# Computed density, minimum direct gap and mean nearest-neighbour distance of crystals of three elements

Below are 19 crystals of three elements. Their density, minimum direct gap and mean nearest-neighbour distance come from LDA calculations carried out in VASP 6.6.1. The mean atomic mass needs no calculation beyond the formula itself.

```
crystal	structure	density (g/cm³)	minimum direct gap (eV)	mean atomic mass (u)	mean nearest-neighbour distance (Å)
ZrSiO4	P321	2.54	4.501	30.6	1.749
Mo2TeSe3	P3m1	7.49	1.171	92.7	2.543
CsBiO2	P4mm	7.24	1.844	93.5	2.332
KCuTe	P4/nmm	5.10	0.630	76.7	2.879
K2Ge2Se5	C2/c	4.27	1.174	68.7	2.530
NbAgN2	R-3m	7.39	0.726	57.2	2.044
GaInO3	R32	7.08	2.008	46.5	2.012
Al2GaN3	I4/mmm	5.40	3.585	27.6	2.014
GaInSe2	R3m	5.56	0.277	85.6	2.534
GeSnC6	P-42m	5.90	0.882	32.9	1.751
ZrSi3O8	R3m	2.14	4.397	25.3	1.634
ZrSO	P2_13	5.15	2.986	46.4	2.231
SiC2N4	Pm	3.50	2.495	15.4	1.493
CsPbBr3	Amm2	5.18	1.410	116.0	3.055
GaIn6P7	R3	4.83	0.731	69.7	2.458
Al6As5P	P3m1	3.56	1.986	47.3	2.420
HfSiO4	I4_1md	7.55	3.185	45.1	1.798
AgBiTe2	R3m	6.81	0.617	143.0	2.810
SrGeO3	cubic perovskite	6.35	1.156	41.6	2.052
```

The largest mean nearest-neighbour distance belongs to CsPbBr3, at 3.055 Å. The smallest belongs to SiC2N4, at 1.493 Å. The mean nearest-neighbour distance and the mean atomic mass tend to rise together: a larger mean nearest-neighbour distance usually means a higher mean atomic mass. KCuTe and CsBiO2 go against this tendency: KCuTe has the larger mean nearest-neighbour distance (2.879 Å against 2.332 Å), yet its mean atomic mass, 76.7 u, is lower than that of CsBiO2, 93.5 u.